## Calculated bulk modulus and density of crystals of two elements

The bulk modulus and density of 6 crystals of two elements were obtained from revPBE+D3(BJ) calculations run in SIESTA, and the results are tabulated here.

| crystal | structure | bulk modulus (GPa) | density (g/cm³) |
|---|---|---|---|
| InSb | zinc blende | 45 | 5.6 |
| CdS | wurtzite | 58 | 4.8 |
| CdTe | wurtzite | 45 | 5.8 |
| InP | zinc blende | 67 | 4.7 |
| InAs | zinc blende | 58 | 5.5 |
| CdSe | wurtzite | 52 | 5.6 |

- Of the crystals in the table, CdTe had the highest density, at 5.8 g/cm³, and InP the lowest, at 4.7 g/cm³.
- Where the bulk modulus was higher, the density was usually lower.
- The density increased at every step down the group in the series CdS 4.8 g/cm³, CdSe 5.6 g/cm³, CdTe 5.8 g/cm³.